For 18 point defects in crystals that contain bismuth, the table gives the distance to the site's neighbours and maximum gap near the Fermi level as calculated with PBEsol in GPAW 26.7.0.

```
crystal,crystal structure,defect,mean distance to neighbours (Å),max. gap near the Fermi level (eV)
Cs2AgBiF6,Fm-3m,"In-doped, cell of 40 atoms",2.549,1.84
ZnBi2Se4,–,"6.25% As, sheet",2.596,0.66
BiSbTe2S,–,"25% P, sheet",2.664,0.82
BiSb3Te6,–,"P-doped, sheet, cell of 20 atoms",2.674,0.78
Bi2S3,–,"16.7% P, sheet",2.696,0.73
GeBiSbSe4,–,"Mg-doped, sheet, cell of 28 atoms",2.775,0.39
BiSbSe3,–,"Mg-doped, sheet, cell of 20 atoms",2.778,0.64
BiSb3Te3S3,–,"Mg-doped, sheet, cell of 20 atoms",2.781,0.62
SnBiSbSe4,–,"Ge-doped, sheet, cell of 28 atoms",2.816,0.24
BiSb3Se6,–,"Cd-doped, sheet, cell of 20 atoms",2.845,0.60
Bi2Te3,–,"25% Si, sheet",2.854,0.50
InBi2SbTe6,–,"Zr-doped, sheet, cell of 20 atoms",2.898,0.22
Li3Bi,P6_3/mmc,"Sb-doped, cell of 24 atoms",2.910,0.37
Bi3SbTe6,–,"Mg-doped, sheet, cell of 20 atoms",2.991,0.90
Ge2Bi2Se5,–,"20% Br, sheet",3.021,0.47
Bi2Sb2Te5Se,–,"Cd-doped, sheet, cell of 20 atoms",3.042,0.81
BiSbTe3,–,"Cd-doped, sheet, cell of 20 atoms",3.048,0.86
SnBi2Te4,–,"25% I, sheet",3.400,0.67
```

For these crystals, maximum gap near the Fermi level and distance to the site's neighbours are not clearly related. The maximum gap near the Fermi level of ZnBi2Se4 with 6.25% As (0.66 eV) is close to that of SnBi2Te4 with 25% I (0.67 eV), whereas their distance to the site's neighbours differs clearly, at 2.596 Å and 3.400 Å.